## Computed work function and mean nearest-neighbour distance for films with (001) faces

Calculated with PBE in VASP 6.6.1, the work function and mean nearest-neighbour distance of 11 films with (001) faces are summarized in the following table.

| crystal | crystal structure | film | work function (eV) | mean nearest-neighbour distance (Å) |
|---|---|---|---|---|
| LiNiO2(001) | I4_1/amd | 6.3 Å | 4.972 | 1.9405 |
| NbPS(001) | Immm | 12.0 Å | 5.074 | 2.4634 |
| Nb2MnSi6(001) | C222 | 19.6 Å | 3.826 | 2.5084 |
| In2Ni3Sb2(001) | C2/m | 5.1 Å | 4.275 | 2.5399 |
| IrTe2(001) | Pa-3 | 9.8 Å | 4.498 | 2.6341 |
| Rh(001) | fcc | 5.7 Å | 4.937 | 2.6541 |
| Li3ZnAg2(001) | – | 9 Å, Zn at the surface | 3.235 | 2.6953 |
| PtBiTe(001) | P2_13 | 10.2 Å | 4.261 | 2.7336 |
| In5Pd2(001) | – | 13 Å, Pd at the surface | 4.154 | 2.7605 |
| Sn(001) | Cmce | 12.9 Å | 4.004 | 3.1284 |
| Ca2Sn(001) | Pnma | 14.4 Å | 3.200 | 3.2168 |

Among the crystals listed, the largest work function is found for NbPS(001), at 5.074 eV, while Ca2Sn(001) has the smallest, at 3.200 eV. With few exceptions, the work function is smaller where the mean nearest-neighbour distance is larger.

One departure from this trend involves Rh(001) and Nb2MnSi6(001): although the mean nearest-neighbour distance of Rh(001) is larger (2.6541 Å versus 2.5084 Å), its work function, 4.937 eV, is larger than that of Nb2MnSi6(001), 3.826 eV. Li3ZnAg2(001) and PtBiTe(001) have nearly the same mean nearest-neighbour distance (2.6953 Å and 2.7336 Å) but clearly different work functions (3.235 eV and 4.261 eV).